Poisson's ratio, band gap and volume per atom for a set of crystals with the rock-salt structure

Listed here are 6 crystals with the rock-salt structure together with their Poisson's ratio, band gap and volume per atom. The calculations used PW91 as implemented in GPAW 26.7.0. The column of mean atomic mass is taken from the formulas alone.

| crystal | Poisson's ratio | mean atomic mass (u) | band gap (eV) | volume per atom (Å³) |
|---|---|---|---|---|
| NaH | 0.1736 | 12 | 3.817 | 14.055 |
| MgO | 0.1889 | 20 | 4.564 | 9.582 |
| NaF | 0.2344 | 21 | 6.240 | 12.772 |
| SnS | 0.2606 | 75 | 0.000 | 24.792 |
| YSe | 0.3199 | 84 | 0.000 | 23.890 |
| SnSe | 0.2506 | 99 | 0.000 | 27.664 |

The Poisson's ratio is highest for YSe and lowest for NaH, at 0.3199 and 0.1736 respectively. Crystals with a higher mean atomic mass mostly have a higher Poisson's ratio as well. The trend does not hold for SnSe and SnS. Although the mean atomic mass of SnSe is higher (99 u versus 75 u), its Poisson's ratio is lower (0.2506 versus 0.2606). PW91 tends to overestimate volumes slightly, and the densities it gives are therefore slightly too low.